### Crystals of three elements: Fermi velocity and mean nearest-neighbour distance

Below, 11 crystals of three elements with their Fermi velocity and mean nearest-neighbour distance, each value calculated at the rev-vdW-DF2 level in CP2K.

| crystal | structure | mean Fermi velocity (×10⁵ m/s) | mean nearest-neighbour distance (Å) |
|---|---|---|---|
| AlCuAg | half-Heusler | 11.2 | 2.5655 |
| Li2AuSn | F-43m | 10.5 | 2.8364 |
| Hf2CN | R-3m | 9.2 | 2.2732 |
| Li2CdAg | F-43m | 9.1 | 2.8405 |
| ZrNbC2 | P4/mmm | 6.6 | 2.2890 |
| PdTeSe | P3m1 | 5.9 | 2.6478 |
| TiNbGa2 | Pmmm | 4.6 | 2.8023 |
| V2SiGe | Pmmm | 4.1 | 2.5076 |
| HgRuP2 | R3m | 3.8 | 2.3101 |
| Ti2AlMo | Heusler | 3.1 | 2.7409 |
| Lu2TlAg | Heusler | 2.8 | 3.1410 |

Of all entries, Lu2TlAg has the largest mean nearest-neighbour distance, at 3.1410 Å. Hf2CN has the smallest, at 2.2732 Å. Sorted by Fermi velocity, the mean nearest-neighbour distance values are scattered without a clear pattern. The Fermi velocity of Hf2CN (9.2 ×10⁵ m/s) is close to that of Li2CdAg (9.1 ×10⁵ m/s). Their mean nearest-neighbour distance values, 2.2732 Å and 2.8405 Å, are not.